Computed values for crystals that contain sulfur: effective hole mass, formation energy, volume per atom and effective electron mass

I calculated the effective hole mass, formation energy, volume per atom and effective electron mass of 13 crystals that contain sulfur with PBEsol, using VASP, and put the results in the table below.

| crystal | hole mass (mₑ) | formation energy (eV/atom) | volume per atom (Å³) | electron mass (mₑ) |
|---|---|---|---|---|
| Ag3SbS3 (R3c) | 0.42 | -0.1312 | 21.3 | 0.412 |
| LiAg2PS4 (I-42m) | 0.95 | -0.4442 | 20.5 | 0.286 |
| Pb5Te2S3 (R-3m) | 0.12 | -0.4619 | 28.5 | 0.124 |
| Cd6TeSe4S (Cm) | 0.17 | -0.5283 | 28.6 | 0.057 |
| Cd4HgS5 (Cm) | 0.21 | -0.5292 | 24.9 | 0.080 |
| Ga2Cu2SeS3 (Pc) | 0.28 | -0.5715 | 19.0 | 0.107 |
| AlGaIn2SeS3 (Pm) | 0.50 | -0.5883 | 22.0 | 0.370 |
| Zn5HgSe2S4 (P3m1) | 0.37 | -0.6425 | 21.2 | 0.113 |
| LiMg2GaS4 (I-42m) | 0.70 | -1.2214 | 21.2 | 0.294 |
| NaY3TeSeS3 (P-6) | 0.75 | -1.3318 | 37.4 | 0.524 |
| Ba3La2S6 (I4/mmm) | 0.71 | -1.9646 | 32.4 | 0.453 |
| Sr3Sc2S6 (I4/mmm) | 0.57 | -1.9907 | 24.8 | 0.950 |
| BaSr2Sc2S6 (I4mm) | 0.58 | -2.0179 | 25.4 | 1.004 |

The effective electron mass ranges from 0.057 mₑ for Cd6TeSe4S up to 1.004 mₑ for BaSr2Sc2S6. I see a tendency for a larger effective hole mass to come with a larger effective electron mass, with a few entries that don't follow it. It doesn't hold for every pair. For LiAg2PS4 I get an effective hole mass of 0.95 mₑ and an effective electron mass of 0.286 mₑ, for Sr3Sc2S6 an effective hole mass of 0.57 mₑ and an effective electron mass of 0.950 mₑ, so LiAg2PS4 has the larger effective hole mass but its effective electron mass is smaller.